# Results for films with (010) faces: mean nearest-neighbour distance, density of states near the Fermi level, work function and surface energy

For 10 films with (010) faces, the mean nearest-neighbour distance, density of states near the Fermi level, work function and surface energy were calculated with LDA using SIESTA, and the results are given below.

| crystal | crystal structure | film | mean nearest-neighbour distance (Å) | DOS within 0.2 eV of the Fermi level (states/eV per atom) | work function (eV) | surface energy (J/m²) |
|---|---|---|---|---|---|---|
| Hf4ZnSn(010) | C2/m | 3.6 Å | 2.7942 | 1.19 | 3.39 | 2.19 |
| FeNiPd(010) | Imm2 | 8.8 Å | 2.4536 | 1.06 | 4.64 | 2.93 |
| VNi2(010) | Immm | 8.8 Å | 2.4333 | 1.24 | 4.50 | 3.71 |
| Pd3Ir(010) | P2_1/m | 7.7 Å | 2.5979 | 1.59 | 5.41 | 2.63 |
| TiNbMo2(010) | Imm2 | 8.8 Å | 2.6088 | 1.08 | 4.27 | 2.88 |
| NiPtGe2(010) | P2_1/m | 7.2 Å | 2.3558 | 0.50 | 4.80 | 1.81 |
| NiPtSi2(010) | Pmc2_1 | 17.6 Å | 2.3033 | 0.42 | 4.79 | 2.62 |
| ZnNiS4(010) | P2_1/c | 5.7 Å | 2.1921 | 0.68 | 5.18 | 0.58 |
| CoNiSi2(010) | Pmn2_1 | 15.6 Å | 2.2433 | 0.56 | 4.96 | 3.23 |
| ZrNiSi2(010) | Pmn2_1 | 11.4 Å | 2.4086 | 0.48 | 3.21 | 2.55 |

The highest density of states near the Fermi level in the table belongs to Pd3Ir(010) (1.59 states/eV per atom), the lowest to NiPtSi2(010) (0.42 states/eV per atom). In this table, density of states near the Fermi level and mean nearest-neighbour distance tend to rise together. The tendency does not hold for ZnNiS4(010) and ZrNiSi2(010). With 0.68 states/eV per atom against 0.48 states/eV per atom, ZnNiS4(010) leads in density of states near the Fermi level, while its mean nearest-neighbour distance of 2.1921 Å is smaller than the 2.4086 Å of ZrNiSi2(010). Averaged over the 7 crystals that contain nickel, the density of states near the Fermi level is 0.71 states/eV per atom, compared with 1.29 states/eV per atom for the rest.